**Progress table: band gap and mean nearest-neighbour distance of films with (11-20) faces**

I have now computed band gap and mean nearest-neighbour distance for 16 films with (11-20) faces with PBEsol, running GPAW, and the results are collected in the following table.

| crystal | crystal structure | film | band gap (eV) | mean nearest-neighbour distance (Å) |
|---|---|---|---|---|
| Si2Ge2SnC(11-20) | P3m1 | 5.7 Å | 0.000 | 2.1902 |
| VGe2B(11-20) | P3m1 | 3.6 Å | 0.000 | 2.1848 |
| TiCrSe2(11-20) | P-3m1 | 7.1 Å | 0.000 | 2.4828 |
| Sr4Ca6N5(11-20) | – | 9 Å, Sr at the surface | 0.000 | 2.3125 |
| Al2In(11-20) | CdI2 type | 7.5 Å | 0.000 | 2.8192 |
| TaNbC2(11-20) | P-6m2 | 6.1 Å | 0.000 | 2.0987 |
| Nb2AlC(11-20) | P6_3/mmc | 4.6 Å | 0.000 | 2.2649 |
| Bi(11-20) | R-3m | 9.1 Å | 0.000 | 3.0328 |
| Al2PN(11-20) | R3m | 8.6 Å | 0.608 | 1.9881 |
| ZrSiC2(11-20) | R3m | 6.6 Å | 0.736 | 1.9244 |
| Ga2InSb3(11-20) | P3m1 | 4.4 Å | 1.004 | 2.6401 |
| MgS2(11-20) | R-3m | 7.9 Å | 1.118 | 2.2347 |
| GaIn2As3(11-20) | P3m1 | 4.2 Å | 1.516 | 2.5041 |
| InP(11-20) | wurtzite | 8.3 Å | 1.521 | 2.5092 |
| HgCdSe2(11-20) | P3m1 | 4.3 Å | 1.761 | 2.5563 |
| LaCuO2(11-20) | R-3m | 9.5 Å | 1.887 | 1.9301 |

Knowing the band gap of a crystal here tells me little about its mean nearest-neighbour distance. I find the largest mean nearest-neighbour distance for Bi(11-20), at 3.0328 Å, and the smallest mean nearest-neighbour distance for ZrSiC2(11-20), at 1.9244 Å.